Here you will find 9 films that contain iron together with their maximum atomic spin moment and density of states near the Fermi level. Every value comes from an r2SCAN calculation run in the unnamed code. Structure relaxation was done in an earlier step, using PBE.

<table>
<tr><th>crystal</th><th>crystal structure</th><th>film</th><th>max. spin moment of an atom (μB)</th><th>DOS within 0.2 eV of the Fermi level (states/eV per atom)</th></tr>
<tr><td>MnFeB8(110)</td><td>P2/m</td><td>7.5 Å</td><td>0.9</td><td>0.216</td></tr>
<tr><td>TiFeB2(100)</td><td>Pmn2_1</td><td>7.5 Å</td><td>2.0</td><td>0.499</td></tr>
<tr><td>FeCoNi2Si4(110)</td><td>–</td><td>9 Å, Fe at the surface</td><td>2.2</td><td>0.523</td></tr>
<tr><td>AlFe6AsN2(100)</td><td>I-42m</td><td>5.2 Å</td><td>2.5</td><td>0.655</td></tr>
<tr><td>Fe7Os2C3(100)</td><td>–</td><td>8 Å, Os at the surface</td><td>2.9</td><td>0.691</td></tr>
<tr><td>Fe2Ni(001)</td><td>I4/mmm</td><td>16.6 Å</td><td>3.1</td><td>0.718</td></tr>
<tr><td>Fe5Ni4Pt(110)</td><td>Pmmm</td><td>6.3 Å</td><td>3.2</td><td>0.809</td></tr>
<tr><td>FeCo(11-20)</td><td>R-3m</td><td>8.9 Å</td><td>3.2</td><td>0.900</td></tr>
<tr><td>MnFe3(010)</td><td>Cmmm</td><td>6.0 Å</td><td>3.5</td><td>1.014</td></tr>
</table>

The largest maximum atomic spin moment in this set belongs to MnFe3(010) (3.5 μB). The smallest belongs to MnFeB8(110) (0.9 μB). Looking at density of states near the Fermi level and maximum atomic spin moment side by side, most crystals with a higher density of states near the Fermi level also show a larger maximum atomic spin moment.